We calculated the substitution energy, change in volume per atom and distance to the site's neighbours of 13 germanium-doped crystals with r2SCAN, using the unnamed code. The table shows the results.

```
crystal     crystal structure                                                                defect  substitution energy (eV)  change in volume (%)  mean distance to neighbours (Å)
SrTiO3                 I4/mcm                                            Ge-doped, cell of 40 atoms                      4.80                  -0.9                           1.9099
LaNbO4                 I4_1/a                                            Ge-doped, cell of 48 atoms                      6.44                  -0.5                           1.7782
TiV3Al2C2                P3m1                                            Ge-doped, cell of 32 atoms                      0.19                  -0.3                           2.8093
Cu2ZnSnSe4              I-42m                                            Ge-doped, cell of 32 atoms                      2.20                  -0.1                           2.4569
Al8Mo3                   C2/m                                            Ge-doped, cell of 33 atoms                      0.86                   0.0                           2.7717
AlGaW2B2                 Amm2                                            Ge-doped, cell of 30 atoms                      1.36                   0.2                           2.3529
CdSiAs2                 I-42d                                            Ge-doped, cell of 32 atoms                      1.34                   0.3                           2.5166
Al3Cu2                  P-3m1  Ge-doped, +1.6% biaxial strain in the (0001) plane, cell of 45 atoms                      0.96                   0.3                           2.7820
CoNiSi4                P4/nmm                                            Ge-doped, cell of 48 atoms                      0.74                   0.5                           2.5568
MoSi2                  I4/mmm                                            Ge-doped, cell of 27 atoms                      0.70                   0.7                           2.6402
GaCd2AgTe4              I-42m                                            Ge-doped, cell of 32 atoms                      1.53                   0.9                           2.7462
SrSiO3       cubic perovskite                                            Ge-doped, cell of 40 atoms                      2.83                   1.5                           1.8956
Zn2PN3                 Cmc2_1                                            Ge-doped, cell of 36 atoms                      3.17                   1.8                           1.8372
```

- The substitution energy ranges from 0.19 eV for Ge-doped TiV3Al2C2 to 6.44 eV for Ge-doped LaNbO4.
- Crystals with a higher substitution energy mostly have a smaller distance to the site's neighbours.
- Ge-doped Al3Cu2 goes against this tendency: its substitution energy is higher than that of Ge-doped MoSi2 (0.96 eV against 0.70 eV), yet its distance to the site's neighbours is larger (2.7820 Å against 2.6402 Å).
- The tendency also fails for Ge-doped GaCd2AgTe4 and Ge-doped CdSiAs2. Although Ge-doped GaCd2AgTe4 has the higher substitution energy, 1.53 eV against 1.34 eV for Ge-doped CdSiAs2, its distance to the site's neighbours of 2.7462 Å is larger than that of Ge-doped CdSiAs2, which is 2.5166 Å.
- For the 3 crystals that contain oxygen, the mean substitution energy comes to 4.69 eV. The remaining crystals have a mean of 1.30 eV.